### Calculated maximum gap near the Fermi level and maximum atomic spin moment of point defects in crystals that contain oxygen

For each of 8 point defects in crystals that contain oxygen, the workflow calculated the maximum gap near the Fermi level and maximum atomic spin moment with r2SCAN+D3(BJ), using VASP 6.6.1. The results are collected in the following table. A prior relaxation with PBEsol provided the crystal structures on which these calculations are based.

```
crystal    crystal structure                                                               defect  max. gap near the Fermi level (eV)  max. spin moment of an atom (μB)
CsInO2              P6_3/mmc                                         In vacancy, cell of 31 atoms                                2.41                              0.42
Na3BiO4                 Cmmm                       25% N, −0.8% biaxial strain in the (001) plane                                1.73                              0.60
Li2O                    R-3m  Zn-doped, +1.6% biaxial strain in the (111) plane, cell of 24 atoms                                3.77                              0.19
InCuO2                  R-3m                                         In vacancy, cell of 27 atoms                                1.05                              0.33
BaSb2O6                P-31m                                         Sb vacancy, cell of 26 atoms                                2.04                              0.63
Ga2O3                   R-3c                                           Zn-doped, cell of 40 atoms                                3.15                              0.11
Mg2GeSnO6                 R3                                         Sn vacancy, cell of 39 atoms                                2.57                              0.57
MgZn5O6                 P3m1                                                              16.7% N                                0.27                              0.65
```

For most pairs of crystals in the table, the one whose maximum gap near the Fermi level is larger has the smaller maximum atomic spin moment. The tendency does not hold for the Sb vacancy in BaSb2O6 and the In vacancy in InCuO2. Here the crystal with the larger maximum gap near the Fermi level is the Sb vacancy in BaSb2O6 (2.04 eV against 1.05 eV), but the maximum atomic spin moment of the Sb vacancy in BaSb2O6 (0.63 μB) is larger than that of the In vacancy in InCuO2 (0.33 μB).